### Computed electron affinity, band gap and ionisation energy for a set of films with (110) faces

The table below lists the electron affinity, band gap and ionisation energy of 12 films with (110) faces, calculated with HSE06 in VASP 6.6.1. These calculations were performed on structures relaxed earlier with PBEsol.

\begin{tabular}{lrrrrr}
\hline
crystal & crystal structure & film & electron affinity (eV) & band gap (eV) & ionisation energy (eV) \\
\hline
TiC(110) & zinc blende & 6.7 Å & 3.1 & 0.977 & 4.1 \\
Pb4Se3S(110) & P4/mmm & 9.1 Å & 3.4 & 1.262 & 4.7 \\
AlSb(110) & zinc blende & 17.4 Å & 4.0 & 1.262 & 5.3 \\
HgSe(110) & – & 9 Å, Se at the surface & 4.5 & 1.290 & 5.8 \\
InN(110) & zinc blende & 7.1 Å & 4.5 & 1.378 & 5.9 \\
Pb5TeSe4(110) & C2/m & 8.2 Å & 3.5 & 1.440 & 4.9 \\
GaCuSe2(110) & I-42d & 9.9 Å & 3.8 & 2.051 & 5.9 \\
CdSe(110) & zinc blende & 10.7 Å & 4.0 & 2.189 & 6.2 \\
ZnCdTe2(110) & I-42d & 8.9 Å & 3.2 & 2.478 & 5.7 \\
Zn2TeSe(110) & – & 8 Å, Te at the surface & 2.9 & 2.610 & 5.5 \\
AlN(110) & zinc blende & 4.6 Å & 3.2 & 2.801 & 6.0 \\
BN(110) & zinc blende & 8.9 Å & 3.8 & 3.723 & 7.6 \\
\hline
\end{tabular}

The data suggest that the ionisation energy is generally higher in crystals whose band gap is larger. One departure from the trend involves Zn2TeSe(110) and InN(110): Zn2TeSe(110) has the larger band gap of the two (2.610 eV versus 1.378 eV) but the lower ionisation energy (5.5 eV versus 5.9 eV). Those 3 crystals that contain nitrogen show a mean band gap of 2.634 eV, whereas the others show 1.729 eV. The largest band gap in the table is that of BN(110), at 3.723 eV, whereas TiC(110), at 0.977 eV, has the smallest.